Results for carbon vacancies: density of states near the Fermi level and outward shift of the neighbours

Each row gives density of states near the Fermi level and outward shift of the neighbours for one of 8 carbon vacancies. The values come from r2SCAN+D3(BJ) calculations in the unnamed plane-wave code.

| crystal | crystal structure | defect | DOS within 0.4 eV of the Fermi level (states/eV per atom) | mean outward shift of neighbours (Å) |
|---|---|---|---|---|
| Ti8C5 | R-3m | C vacancy (site 1 of 3), cell of 25 atoms | 0.567 | 0.055 |
| La2C3 | I-43d | C vacancy, cell of 39 atoms | 0.516 | -0.286 |
| Ta2CN | P3m1 | C vacancy, cell of 35 atoms | 0.443 | -0.222 |
| Nb6BC3 | Amm2 | C vacancy (next to 1 B), cell of 29 atoms | 0.374 | 0.008 |
| Ti3CN2 | P-3m1 | C vacancy, cell of 23 atoms | 0.367 | 0.070 |
| Nb2WCN2 | P3m1 | C vacancy, cell of 23 atoms | 0.319 | 0.007 |
| Nb3CN2 | P-6m2 | C vacancy, cell of 23 atoms | 0.294 | 0.031 |
| ZrTa5C6 | P-3m1 | C vacancy (site 1 of 3), cell of 47 atoms | 0.278 | 0.035 |

The outward shift of the neighbours ranges from -0.286 Å for the C vacancy in La2C3 to 0.070 Å for the C vacancy in Ti3CN2. The density of states near the Fermi level does not follow the outward shift of the neighbours in any clear way in these data.